# Table of Young's modulus, bulk modulus and formation energy for crystals of space group Cm

Using UPET and PET-MAD-S 1.6, we calculated the Young's modulus, bulk modulus and formation energy of 21 crystals of space group Cm, and the table that follows lists them for each crystal.

\begin{tabular}{lrrr}
\hline
crystal & Young's modulus (GPa) & bulk modulus (GPa) & formation energy (eV/atom) \\
\hline
Cd5Hg5Se8S2 & 37.41 & 48.6 & -0.508 \\
ZnCd4Hg3Se8 & 42.25 & 48.6 & -0.581 \\
In3SbAsP & 63.04 & 53.7 & -0.306 \\
Si3Ge2Sn3 & 77.39 & 57.4 & 0.186 \\
Al4SbAs2P & 94.08 & 64.7 & -0.514 \\
GaAlAs2 & 99.62 & 67.4 & -0.528 \\
Si2Ge & 125.87 & 81.5 & 0.003 \\
Ca2Mg4AsN3 & 126.91 & 82.3 & -0.894 \\
YGaIn4N6 & 141.33 & 136.7 & -0.449 \\
Si8GeC3 & 141.86 & 94.3 & 0.388 \\
YAl3In4N8 & 172.57 & 154.6 & -0.805 \\
Zr4Si3Ge5 & 183.28 & 105.7 & -0.627 \\
Ga3In3B2N8 & 184.35 & 178.4 & -0.282 \\
InB2N3 & 199.63 & 145.2 & -0.497 \\
Ga5AsN4 & 215.83 & 149.2 & -0.441 \\
Ga6PN5 & 225.67 & 160.5 & -0.503 \\
TaNb3As2N2 & 342.56 & 208.8 & -0.825 \\
WMo2N3 & 431.56 & 311.9 & -0.446 \\
ZrTa2Nb3N6 & 433.18 & 242.7 & -1.429 \\
TaNb5N6 & 515.27 & 290.7 & -1.337 \\
Ta2V3CN4 & 548.43 & 298.5 & -1.175 \\
\hline
\end{tabular}

There is a general tendency in the table for the bulk modulus to increase as the Young's modulus increases. Contrary to this tendency, InB2N3 has a higher Young's modulus than YAl3In4N8 (199.63 GPa against 172.57 GPa), while its bulk modulus is lower (145.2 GPa against 154.6 GPa). Another counterexample is found in Ga5AsN4 and Ga3In3B2N8, since Ga5AsN4 has the higher Young's modulus of the two (215.83 GPa, compared with 184.35 GPa for Ga3In3B2N8) and yet its bulk modulus, 149.2 GPa, is lower than the 178.4 GPa of Ga3In3B2N8. The 4 crystals that contain tantalum have a mean bulk modulus of 260.2 GPa, while the others average 114.2 GPa.